### Results for point defects in crystals that contain nitrogen: maximum atomic spin moment and gap between filled and empty levels

For 10 point defects in crystals that contain nitrogen, we calculated maximum atomic spin moment and gap between filled and empty levels with r2SCAN as implemented in the unnamed code, and the results are collected below. The geometries come from an earlier relaxation with PBEsol.

| crystal | crystal structure | defect | max. spin moment of an atom (μB) | gap between filled and empty levels (eV) |
|---|---|---|---|---|
| AlN | wurtzite | 2.78% C | 0.36 | 0.78 |
| SiGe5N8 | Pm | Ge vacancy (site 4 of 5), cell of 27 atoms | 0.87 | 0.00 |
| ScAl2N3 | P6_3mc | Hg-doped, cell of 36 atoms | 0.20 | 0.00 |
| SiGeSnN4 | Pm | 12.5% C | 0.45 | 1.14 |
| MgGa2GeN4 | I-4 | Mg-on-Ge antisite, cell of 32 atoms | 0.29 | 0.00 |
| SiGeN2O | P2_1 | Ga-doped, cell of 30 atoms | 0.17 | 0.03 |
| ScAlN2 | P3m1 | C-doped, cell of 36 atoms | 0.41 | 0.00 |
| Sn3N4 | P31c | Sn vacancy (site 2 of 2), cell of 27 atoms | 1.01 | 0.00 |
| Si2GeN4 | P2_1/m | Si vacancy (site 2 of 2), cell of 41 atoms | 0.68 | 0.10 |
| Si3N4 | I-43d | N interstitial, cell of 57 atoms | 0.25 | 1.28 |

There is no obvious pattern linking the gap between filled and empty levels to the maximum atomic spin moment in these results.